The table lists the density of states near the Fermi level and substitution energy of 16 strontium-doped crystals, calculated with PBE in VASP 6.6.1.

```
crystal     crystal structure                                                               defect  DOS within 0.4 eV of the Fermi level (states/eV per atom)  substitution energy (eV)
Ba5Si3                 P4/ncc                                           Sr-doped, cell of 32 atoms                                                      0.634                      -0.1
BaCaNb2O6                P4mm                                           Sr-doped, cell of 40 atoms                                                      0.275                      -0.4
LiZnSb                   Pmmn  Sr-doped, +0.5% biaxial strain in the (100) plane, cell of 24 atoms                                                      0.129                      -0.4
CsOs2O6                 Fd-3m                                           Sr-doped, cell of 36 atoms                                                      0.575                      -1.6
CaCuO2                 P4/mmm                                           Sr-doped, cell of 32 atoms                                                      0.193                       0.3
CaZn2Sb2                P-3m1                                           Sr-doped, cell of 30 atoms                                                      0.064                      -0.1
Ba3N                 P6_3/mcm                                           Sr-doped, cell of 24 atoms                                                      0.862                       0.0
KAu5                   P6/mmm                                           Sr-doped, cell of 36 atoms                                                      0.250                      -1.4
BaPtP                   P2_13                                           Sr-doped, cell of 24 atoms                                                      0.402                       0.1
LaRu2P2                I4/mmm                                           Sr-doped, cell of 25 atoms                                                      0.488                       0.7
YNi5                   P6/mmm                                           Sr-doped, cell of 36 atoms                                                      1.153                       1.9
Ca2ZnGe3H2                 Pm                                           Sr-doped, cell of 32 atoms                                                      0.065                      -0.1
YB2C2                  P4/mbm                                           Sr-doped, cell of 40 atoms                                                      0.158                       1.0
LaIrSi3                  I4mm                                           Sr-doped, cell of 25 atoms                                                      0.310                       1.1
YSb                 rock salt                                           Sr-doped, cell of 32 atoms                                                      0.176                       0.7
BaZnCuAs2               I-4m2                                           Sr-doped, cell of 25 atoms                                                      0.395                       0.2
```

Sorting by substitution energy does not bring the values of density of states near the Fermi level into any recognizable order. Sr-doped YNi5 has the highest density of states near the Fermi level in the table, 1.153 states/eV per atom. The lowest is that of Sr-doped CaZn2Sb2, 0.064 states/eV per atom. The defects are neutral. Their energies refer to atoms exchanged with the pure elements.